### Crystals that contain cadmium: minimum optical phonon frequency, formation energy and birefringence

We calculated the minimum optical phonon frequency, formation energy and birefringence of 6 crystals that contain cadmium. The method was r2SCAN+D3(BJ), and the program was the unnamed code.

```
crystal            min. optical phonon at Γ (cm⁻¹)  formation energy (eV/atom)  birefringence, extraordinary less ordinary index
HfCdO3 (R-3)                                107.88                     −2.7823                                            −0.085
CdTiO3 (R3c)                                 98.16                     −2.5466                                            −0.148
CdCl2 (R-3m)                                134.61                     −1.4152                                            −0.150
CdCl2 (CdI2 type)                           137.07                     −1.4142                                            −0.153
Cd2SiGeN4 (I-4)                             123.90                     −0.4568                                            −0.048
CdCN2 (R-3m)                                201.17                     −0.0636                                             0.652
```

Sorting by minimum optical phonon frequency roughly sorts the crystals by formation energy as well. Where the minimum optical phonon frequency is higher, the formation energy is usually higher. The trend does not hold for HfCdO3 and CdTiO3. HfCdO3 has a higher minimum optical phonon frequency than CdTiO3 (107.88 cm⁻¹ and 98.16 cm⁻¹). Its formation energy of −2.7823 eV/atom is still lower than the −2.5466 eV/atom of CdTiO3. The minimum optical phonon frequency of CdCN2 is the highest in this set, at 201.17 cm⁻¹. At the other end, CdTiO3 has a minimum optical phonon frequency of 98.16 cm⁻¹.